Calculated net spin moments per atom for crystals of four elements

I ran r2SCAN calculations in VASP 6.6.1 for 8 crystals of four elements. The table gives their net spin moments per atom. Before these calculations, the structures were relaxed with PBE+U. Mean atomic mass needs no calculation here. The formula alone gives it.

```
crystal,structure,net moment per atom (μB),mean atomic mass (u)
LiScV2O7,C2,0.0,24.16
K2AlNiF7,Imma,0.0,26.99
Ca2VSbO6,C2/m,0.0,34.89
Rb2VMo3O12,C2,0.1,38.98
Cs2KMnF7,P4/mbm,0.3,44.80
Mn2NiBiO6,Cmcm,0.5,47.35
CsCoSn3O8,Cm,0.3,52.00
Ba4NaCrO6,Cmcm,0.2,60.03
```

Crystals with a larger net spin moment per atom mostly have a higher mean atomic mass as well. It is a tendency, not a strict rule. Mn2NiBiO6 and Ba4NaCrO6 go against this. Mn2NiBiO6 has the larger net spin moment per atom, 0.5 μB against 0.2 μB. Yet its mean atomic mass is lower, 47.35 u against 60.03 u. The 3 crystals that contain vanadium have a mean net spin moment per atom of 0.0 μB. The others average 0.3 μB.